Listed below are 9 crystals that contain oxygen together with their shear modulus, formation energy and transverse speed of sound. These quantities were computed with SevenNet-l3i5, and the calculations were run in SevenNet 0.13.0.

```
crystal	shear modulus (GPa)	formation energy (eV/atom)	transverse speed of sound (km/s)
ZrHfGe2O8 (Pm)	28.8	-2.430	2.132
LaTeO (Cmce)	29.0	-2.463	2.099
Si2CO6 (C2)	60.6	-2.122	4.640
Sr2ZrHfO6 (P4mm)	65.9	-3.279	3.268
Sc2ZnO4 (spinel)	67.6	-2.910	3.980
SiC3O8 (C2)	74.5	-1.289	5.052
NaLiAl2O4 (C2/m)	86.9	-2.610	5.078
TiSiGeSnO8 (Imm2)	115.2	-2.146	4.637
RuSi3O8 (Immm)	144.3	-2.086	5.427
```

The shear modulus ranges from 28.8 GPa for ZrHfGe2O8 to 144.3 GPa for RuSi3O8. In general, the shear modulus tends to be higher where the transverse speed of sound is higher. Si2CO6 and Sc2ZnO4 do not follow the tendency. The transverse speed of sound is 4.640 km/s for Si2CO6 and 3.980 km/s for Sc2ZnO4, so higher for Si2CO6, while the shear modulus of Si2CO6 (60.6 GPa) is lower than that of Sc2ZnO4 (67.6 GPa). A further exception is found for SiC3O8 and TiSiGeSnO8: SiC3O8 has the higher transverse speed of sound of the two (5.052 km/s against 4.637 km/s), yet its shear modulus of 74.5 GPa is lower than that of TiSiGeSnO8 (115.2 GPa).